Calculated values of mean nearest-neighbour distance and formation energy for crystals that contain tantalum

This table holds calculated values, not measured ones: the mean nearest-neighbour distance and formation energy of 10 crystals that contain tantalum, obtained with r2SCAN in the unnamed plane-wave code. Unlike the other columns, the mean atomic mass follows from the formula alone.

| crystal | mean nearest-neighbour distance (Å) | formation energy (eV/atom) | mean atomic mass (u) |
|---|---|---|---|
| Ta3NbO10 (Cm) | 1.93 | -3.0213 | 56.84 |
| Ta2NbAsO10 (Pm) | 1.83 | -2.4481 | 49.27 |
| TaSeO (Cmmm) | 2.23 | -1.6455 | 91.97 |
| TiTaN2 (R-3m) | 2.15 | -1.4952 | 64.21 |
| Ta3V2N5 (Amm2) | 2.15 | -1.2885 | 71.48 |
| Ta2MoCN2 (Amm2) | 2.06 | -0.8886 | 82.98 |
| Ta2NbVSe8 (P-1) | 2.54 | -0.7957 | 94.79 |
| TaVB4 (Pmma) | 1.94 | -0.7039 | 45.86 |
| Ta8Ni3Pt (Ibam) | 2.55 | -0.3124 | 151.56 |
| TiTaW2 (Cmm2) | 2.73 | 0.0127 | 149.12 |

The highest formation energy in the table belongs to TiTaW2, at 0.0127 eV/atom, and the lowest to Ta3NbO10, at -3.0213 eV/atom. As a tendency, the mean nearest-neighbour distance and the formation energy rise together in this table.

Compare TaSeO with TaVB4. Although TaSeO has the larger mean nearest-neighbour distance, 2.23 Å against 1.94 Å, its formation energy of -1.6455 eV/atom is lower than that of TaVB4, -0.7039 eV/atom. The 3 crystals that contain oxygen have a mean formation energy of -2.3716 eV/atom, the others one of -0.7817 eV/atom.